The table below lists the maximum shift of a host atom, outward shift of the neighbours and gap between filled and empty levels of 8 point defects in crystals that contain silicon, as they were calculated with PBEsol in GPAW.

```
crystal   crystal structure                                                                                          defect  max. shift of a host atom (Å)  mean outward shift of neighbours (Å)  gap between filled and empty levels (eV)
Ru4SiGe3                 R3                                                             Ge-on-Si antisite, cell of 32 atoms                          0.052                                 0.040                                     0.142
Si5Sn2C                Cmm2                                                                    Sn vacancy, cell of 31 atoms                          0.618                                -0.260                                     0.000
Si5Ge3                  R3m                                               Si-on-Ge antisite (site 1 of 3), cell of 32 atoms                          0.039                                -0.033                                     0.451
SiC                    P3m1                                                      Si vacancy (site 3 of 5), cell of 39 atoms                          0.324                                 0.260                                     0.393
Si11Ge                   Cm                                                     Si vacancy (site 3 of 11), cell of 35 atoms                          0.302                                -0.240                                     0.000
Si2GeSn                 R3m                                                             Ge-on-Sn antisite, cell of 28 atoms                          0.135                                -0.134                                     0.000
SiGe                  P-3m1  Ge vacancy (next to 1 Ge and 3 Si), −1.2% biaxial strain in the (0001) plane, cell of 31 atoms                          0.644                                -0.286                                     0.000
Cs2SiAsP               Ima2                                                              P-on-Si antisite, cell of 30 atoms                          0.152                                 0.019                                     0.029
```

The outward shift of the neighbours and the gap between filled and empty levels went largely together: a larger outward shift of the neighbours usually came with a larger gap between filled and empty levels. An exception was found in the Ge-on-Si antisite in Ru4SiGe3 and the Si-on-Ge antisite in Si5Ge3. Although the outward shift of the neighbours was larger for the Ge-on-Si antisite in Ru4SiGe3 (0.040 Å) than for the Si-on-Ge antisite in Si5Ge3 (-0.033 Å), the gap between filled and empty levels of the Ge-on-Si antisite in Ru4SiGe3 was smaller: 0.142 eV against 0.451 eV.